Below are the density and volume per atom of 8 elemental crystals. All values come from BLYP calculations run in GPAW 26.7.0.

```
crystal  structure  density (g/cm³)  volume per atom (Å³)
Ba             bcc              3.4                  67.0
Mg           Fm-3m              1.4                  29.4
Ge         diamond              4.7                  25.5
Zr             hcp              6.3                  24.1
As           Pm-3m              5.7                  22.0
Au             fcc             16.7                  19.6
Nb             bcc              8.2                  18.8
Ir             fcc             21.1                  15.1
```

As a rule, the volume per atom falls as the density rises, although individual crystals deviate. One exception is Ba compared with Mg. Its density of 3.4 g/cm³ exceeds the 1.4 g/cm³ of Mg, while its volume per atom of 67.0 Å³ is larger than the 29.4 Å³ of Mg. The higher density of Ba compared with Mg comes from heavier atoms, not tighter packing. The mean atomic mass is 137.3 u for Ba and 24.3 u for Mg, while the volume per atom of Ba is the larger.